### Computed volume per atom, bulk modulus and longitudinal speed of sound for crystals of space group Immm

Calculated values of volume per atom, bulk modulus and longitudinal speed of sound for 16 crystals of space group Immm are collected in the table. All calculations used PET-OMat-S and were run in UPET 0.3.1.

```
crystal      volume per atom (Å³)  bulk modulus (GPa)  longitudinal speed of sound (km/s)
Si3SnO8                     9.170               231.2                                9.13
HfTaB4                      9.540               268.2                                7.00
Zr3Ti2N5                   11.183               244.6                                8.08
Ta6NbC7                    11.253               314.1                                6.42
Nb3CN2                     11.265               277.5                                7.74
V2MoSnO8                   11.291               208.0                                7.90
Zr4NbN5                    11.898               249.2                                7.45
Hf2InN3                    12.221               175.9                                5.06
AlCo2Rh                    12.404               184.4                                5.91
CoNi4Si10                  13.144               144.0                                6.50
Ni4RuSi10                  13.664               155.9                                6.56
NbWSi2                     15.293               183.6                                5.50
NiAg2                      15.323               114.0                                3.97
TiNbSi2                    15.373               152.0                                6.77
Pd2Pt4Si2Ge                16.157               171.8                                4.32
SnPb2Se2S                  28.393                48.0                                3.35
```

Crystals with a higher bulk modulus tend to have a smaller volume per atom. Nb3CN2 is an exception: its bulk modulus is higher than that of Si3SnO8 (277.5 GPa against 231.2 GPa), yet its volume per atom is larger (11.265 Å³ against 9.170 Å³). Splitting the table into the 3 crystals that contain nickel and the rest gives a mean bulk modulus of 138.0 GPa for the first group and 208.3 GPa for the second.